Table of band gaps for crystals that contain gallium

Here 15 crystals that contain gallium are listed with band gaps. These values were calculated in CP2K with PBE. Before these calculations, all structures were relaxed with PBEsol. The column of mean atomic mass needs no calculation. The formula fixes it.

```
crystal,structure,mean atomic mass (u),band gap (eV)
GaIn2Sb2As,Imm2,102.97,0.00
Rb2GaAuBr6,Fm-3m,91.71,0.00
Ga6AgIr,P-6m2,89.80,0.00
AlGa2Sb3,I-4m2,88.62,0.46
GaInSbP,R3m,84.32,0.00
SrGa4,I4/mmm,73.30,0.00
Ga2In3AsP4,Imm2,68.27,0.56
AlGaNiRu,P4mm,64.12,0.00
LuGaO3,C2/m,58.54,2.88
GaIn2N3,P-3m1,56.90,0.44
GaInN2,Pmc2_1,53.14,0.56
Rb4Al3GaO8,P-4m2,38.78,3.29
LaAl2GaO6,R3,35.86,3.98
ScGaN2,R3m,35.67,2.17
AlGaO3,R-3c,28.94,3.07
```

Crystals with a higher mean atomic mass mostly have a smaller band gap. The rule has exceptions. Compare AlGa2Sb3 with AlGaNiRu. The mean atomic mass of AlGa2Sb3 is higher: 88.62 u against 64.12 u. The band gap of AlGa2Sb3 is larger: 0.46 eV against 0.00 eV. Ga2In3AsP4 and GaIn2N3 form another exception. Ga2In3AsP4 has the higher mean atomic mass of the two, at 68.27 u against 56.90 u. Its band gap, however, is larger than that of GaIn2N3, at 0.56 eV against 0.44 eV. Crystals that contain oxygen number 4. Their band gap averages 3.30 eV. The rest average 0.38 eV. The mean atomic mass hardly separates LaAl2GaO6 (35.86 u) from ScGaN2 (35.67 u). The band gap does, at 3.98 eV against 2.17 eV.

PBE tends to give band gaps below the measured values.